Net spin moment per atom, density of states near the Fermi level and degree of spin polarisation near the Fermi level of crystals that contain cobalt: calculated values

We calculated the net spin moment per atom, density of states near the Fermi level and degree of spin polarisation near the Fermi level of 17 crystals that contain cobalt using LDA (VWN) as implemented in FLEUR. The table below collects the values. The atomic positions and cells came from an earlier relaxation with PBE. The column of mean atomic masses derived from the formulas, not from the calculations.

| crystal | net moment per atom (μB) | mean atomic mass (u) | DOS within 0.2 eV of the Fermi level (states/eV per atom) | degree of spin polarisation (%) |
|---|---|---|---|---|
| Al2CoCu2 (R3m) | 0.2 | 48.00 | 0.688 | 36.40 |
| Fe3CoB4 (Pm) | 0.4 | 33.71 | 0.736 | 72.67 |
| Co2Mo (cubic Laves) | 0.4 | 71.27 | 1.774 | 19.28 |
| Co2Cu4PdPt (P4mm) | 0.5 | 84.19 | 0.777 | 52.34 |
| Co2NiCu4Pt (P4mm) | 0.5 | 78.23 | 0.777 | 53.78 |
| CoNi2Pt (P2/m) | 0.8 | 92.85 | 1.442 | 70.62 |
| Co3NiPt4 (Im-3m) | 1.0 | 126.98 | 1.926 | 78.96 |
| MnGaCo2 (Heusler) | 1.0 | 60.63 | 0.604 | 72.73 |
| CoRh (R-3m) | 1.1 | 80.92 | 1.595 | 20.06 |
| CoPd (R-3m) | 1.1 | 82.68 | 1.207 | 75.48 |
| Co2NiRh (P3m1) | 1.1 | 69.87 | 1.241 | 31.57 |
| Fe2CoCu (P2/m) | 1.6 | 58.54 | 0.958 | 48.89 |
| Mn2FeCo (F-43m) | 1.7 | 56.16 | 1.313 | 53.06 |
| MnFe2CoNi2 (P2/m) | 1.9 | 57.16 | 0.868 | 43.92 |
| Fe4Co3Ni (Im-3m) | 2.1 | 57.36 | 1.160 | 72.16 |
| Fe2CoRh (Cmcm) | 2.1 | 68.38 | 0.982 | 72.20 |
| FeCo (CsCl type) | 2.2 | 57.39 | 0.811 | 59.89 |

Among these crystals, FeCo had the largest net spin moment per atom, at 2.2 μB, and Al2CoCu2 the smallest, at 0.2 μB. No clear link between the mean atomic mass and the net spin moment per atom emerged from these values. The 7 crystals that contain iron had a mean net spin moment per atom of 1.7 μB, the rest one of 0.8 μB.

The calculations left open whether all of these crystals could be made. A few existed only as predictions on paper.